For 10 crystals of two elements, the basal-plane product of resistivity and mean free path and c-axis Drude plasma energy were calculated with LDA using SIESTA. The results are collected in the following table. The crystal structures had been relaxed with PBEsol beforehand.

| crystal | structure | basal-plane product of resistivity and mean free path (×10⁻¹⁶ Ω m²) | c-axis Drude plasma energy (eV) |
|---|---|---|---|
| RhIr | P4/mmm | 3.55 | 9.82 |
| PtRh | P4/mmm | 3.29 | 9.47 |
| PtIr | R-3m | 4.25 | 8.89 |
| LiCu | P4/mmm | 7.86 | 7.11 |
| HfF2 | I4/mmm | 22.94 | 6.30 |
| AuPd | P4/mmm | 8.25 | 6.13 |
| NaLi5 | P-62m | 11.14 | 5.97 |
| HfH2 | I4/mmm | 19.24 | 4.11 |
| ZrH2 | I4/mmm | 19.83 | 3.88 |
| TiH2 | I4/mmm | 15.18 | 3.22 |

Ordering the crystals by c-axis Drude plasma energy shows that the basal-plane product of resistivity and mean free path mostly runs the other way. Those with a higher c-axis Drude plasma energy usually have a smaller basal-plane product of resistivity and mean free path. A counterexample is provided by HfF2 and TiH2. The former has the higher c-axis Drude plasma energy, 6.30 eV as opposed to 3.22 eV, but the larger basal-plane product of resistivity and mean free path, 22.94 ×10⁻¹⁶ Ω m² as opposed to 15.18 ×10⁻¹⁶ Ω m². The basal-plane product of resistivity and mean free path ranges from 3.29 ×10⁻¹⁶ Ω m² for PtRh to 22.94 ×10⁻¹⁶ Ω m² for HfF2. The sequence TiH2 15.18 ×10⁻¹⁶ Ω m², ZrH2 19.83 ×10⁻¹⁶ Ω m², HfH2 19.24 ×10⁻¹⁶ Ω m² follows one element down its group while the other elements stay the same. Over this sequence the basal-plane product of resistivity and mean free path changes direction rather than rising or falling throughout. For the rest of the table the mean basal-plane product of resistivity and mean free path is 8.75 ×10⁻¹⁶ Ω m², whereas for the 3 crystals that contain hydrogen it is 18.08 ×10⁻¹⁶ Ω m².